### Table of band gap and effective electron mass for crystals that contain tantalum

For 6 crystals that contain tantalum, the band gap and effective electron mass were calculated with PBEsol, using FLEUR, and are listed below. All calculations start from structures relaxed earlier with PBE. The calculations do not determine the mean atomic mass, which the formula gives.

<table>
<tr><th>crystal</th><th>structure</th><th>band gap (eV)</th><th>electron mass (mₑ)</th><th>mean atomic mass (u)</th></tr>
<tr><td>Li2TaNbO6</td><td>R-3</td><td>2.77</td><td>0.618</td><td>38.37</td></tr>
<tr><td>KTaO3</td><td>cubic perovskite</td><td>2.07</td><td>0.397</td><td>53.61</td></tr>
<tr><td>Mg2TaAlO6</td><td>P4/mmm</td><td>1.69</td><td>0.330</td><td>35.25</td></tr>
<tr><td>ScTaGe2O6</td><td>Fm-3m</td><td>1.56</td><td>0.280</td><td>46.72</td></tr>
<tr><td>K2TaNbO6</td><td>P4mm</td><td>1.54</td><td>0.411</td><td>44.80</td></tr>
<tr><td>TaNbAg2O6</td><td>R-3</td><td>1.49</td><td>0.443</td><td>58.56</td></tr>
</table>

The effective electron mass ranges from 0.280 mₑ for ScTaGe2O6 to 0.618 mₑ for Li2TaNbO6. In this set, the effective electron mass does not follow the mean atomic mass in any clear way. For the 3 crystals that contain niobium, the mean effective electron mass is 0.491 mₑ. The remaining entries average 0.336 mₑ.